In this section we look at 10 films that contain indium, whose ionisation energy, band gap and electron affinity were calculated with rSCAN in VASP 6.6.1 and are given in the table below. All crystal structures had first been relaxed with r2SCAN, and the calculations were then carried out on those structures.

| crystal | crystal structure | film | ionisation energy (eV) | band gap (eV) | electron affinity (eV) |
|---|---|---|---|---|---|
| InAlSb2(11-20) | P3m1 | 4.5 Å | 5.455 | 1.674 | 3.78 |
| GaInP2(11-20) | R3m | 10.0 Å | 5.521 | 1.323 | 4.20 |
| Sc5InN6(100) | C2/m | 6.8 Å | 3.953 | 1.190 | 2.76 |
| InCl(001) | Cmcm | 6.7 Å | 5.442 | 2.273 | 3.17 |
| InN(10-10) | wurtzite | 12.4 Å | 5.318 | 0.347 | 4.97 |
| InSb(110) | zinc blende | 13.8 Å | 4.788 | 0.754 | 4.03 |
| Al2GaInSb4(010) | Cm | 11.0 Å | 4.961 | 0.816 | 4.14 |
| In3SbP2(010) | Imm2 | 6.4 Å | 4.790 | 0.306 | 4.48 |
| AlGaInAs3(11-20) | P3m1 | 8.2 Å | 5.403 | 1.435 | 3.97 |
| AlIn2Sb3(100) | I-4m2 | 4.5 Å | 5.115 | 1.313 | 3.80 |

The ionisation energy ranges from 3.953 eV for Sc5InN6(100) up to 5.521 eV for GaInP2(11-20). The table suggests that the band gap generally follows the ionisation energy: crystals whose ionisation energy is higher mostly have a band gap that is larger too. Looking closely, InN(10-10) and Sc5InN6(100) do not fit the pattern. The ionisation energy is 5.318 eV for InN(10-10) and 3.953 eV for Sc5InN6(100), while the band gap is 0.347 eV for InN(10-10) and 1.190 eV for Sc5InN6(100), so the band gap of InN(10-10) is smaller.